Table of lattice parameter a and density for crystals of the Cu3Au type

14 crystals of the Cu3Au type with their lattice parameter a and density, calculated with TPSS in VASP. Mean atomic mass follows from the formula, not from the calculations.

```
crystal,mean atomic mass (u),a (Å),density (g/cm³)
Al3Ag,47.2,4.045,4.7
Al3In,48.9,4.209,4.4
MnNi3,57.8,3.527,8.7
VRh3,89.9,3.777,11.1
AlIn3,92.9,4.567,6.5
FePd3,93.8,3.855,10.9
NbMo3,95.2,4.044,9.6
NbRu3,99.0,3.882,11.2
ZnCd3,100.7,4.292,8.5
Ag3Ir,129.0,4.020,13.2
Ag3Pb,132.7,4.287,11.2
TiIr3,156.1,3.857,18.1
AgIr3,171.1,3.908,19.1
AgPt3,173.3,3.968,18.4
```

Density ranges from 4.4 g/cm³ for Al3In to 19.1 g/cm³ for AgIr3. Density and mean atomic mass tend to rise together in this table. For VRh3 the density is higher than for ZnCd3 (11.1 g/cm³, 8.5 g/cm³), but the mean atomic mass is lower (89.9 u, 100.7 u). Although its atoms are heavier, ZnCd3 has the lower density of the two. Its volume per atom, 19.77 Å³ compared with 13.47 Å³ for VRh3, more than offsets the extra mass. MnNi3 and AlIn3 are a further exception: MnNi3 has the higher density (8.7 g/cm³ against 6.5 g/cm³), yet its mean atomic mass is lower (57.8 u against 92.9 u). AlIn3 has heavier atoms than MnNi3 yet is less dense. The reason is the volume per atom, 23.81 Å³ against 10.97 Å³.